For 18 crystals that contain gold, maximum atomic spin moment and volume per atom were calculated with PBE in VASP, and the table gives the results.

```json
[
  {"crystal": "TiAu", "structure": "WC type", "max. spin moment of an atom (μB)": 0.5, "volume per atom (Å³)": 17.44},
  {"crystal": "TiAu", "structure": "Pmma", "max. spin moment of an atom (μB)": 0.7, "volume per atom (Å³)": 17.10},
  {"crystal": "Cr3Au2Pd7", "structure": "Pmmn", "max. spin moment of an atom (μB)": 3.3, "volume per atom (Å³)": 15.45},
  {"crystal": "Mn3Cu2AuSn2", "structure": "Pm", "max. spin moment of an atom (μB)": 3.2, "volume per atom (Å³)": 15.90},
  {"crystal": "Ni5Au3", "structure": "I4/mmm", "max. spin moment of an atom (μB)": 0.6, "volume per atom (Å³)": 13.60},
  {"crystal": "Ca6NiAu14Ge7", "structure": "Pm", "max. spin moment of an atom (μB)": 0.0, "volume per atom (Å³)": 20.32},
  {"crystal": "Ta6V4Au5", "structure": "P4_2/mnm", "max. spin moment of an atom (μB)": 0.7, "volume per atom (Å³)": 16.79},
  {"crystal": "InCoAu2P7", "structure": "P2_1/m", "max. spin moment of an atom (μB)": 0.9, "volume per atom (Å³)": 18.53},
  {"crystal": "Y3MnAu5", "structure": "R-3", "max. spin moment of an atom (μB)": 3.9, "volume per atom (Å³)": 21.36},
  {"crystal": "NiAu3Pb2", "structure": "Pmna", "max. spin moment of an atom (μB)": 0.3, "volume per atom (Å³)": 20.60},
  {"crystal": "PrCdAu", "structure": "P6_3/mmc", "max. spin moment of an atom (μB)": 2.1, "volume per atom (Å³)": 24.36},
  {"crystal": "MnAuSi", "structure": "half-Heusler", "max. spin moment of an atom (μB)": 3.9, "volume per atom (Å³)": 17.99},
  {"crystal": "Ni5Au2", "structure": "C2/m", "max. spin moment of an atom (μB)": 0.6, "volume per atom (Å³)": 12.93},
  {"crystal": "Sr4In13Fe3Au6", "structure": "P-6m2", "max. spin moment of an atom (μB)": 2.4, "volume per atom (Å³)": 24.14},
  {"crystal": "Mn5CuAu4", "structure": "Imma", "max. spin moment of an atom (μB)": 3.9, "volume per atom (Å³)": 15.89},
  {"crystal": "Au7Mo", "structure": "Im-3m", "max. spin moment of an atom (μB)": 2.7, "volume per atom (Å³)": 18.10},
  {"crystal": "Mn2CoAuSb2", "structure": "R3m", "max. spin moment of an atom (μB)": 3.8, "volume per atom (Å³)": 19.11},
  {"crystal": "InCoAu2Bi", "structure": "P3m1", "max. spin moment of an atom (μB)": 1.7, "volume per atom (Å³)": 22.43}
]
```

Across these crystals, maximum atomic spin moment and volume per atom appear unrelated. Split by whether they contain manganese, the crystals give mean maximum atomic spin moments of 3.7 μB for the 5 that do and 1.3 μB for the others.

Volumes from PBE are usually slightly larger than measured ones, which makes the densities slightly too low.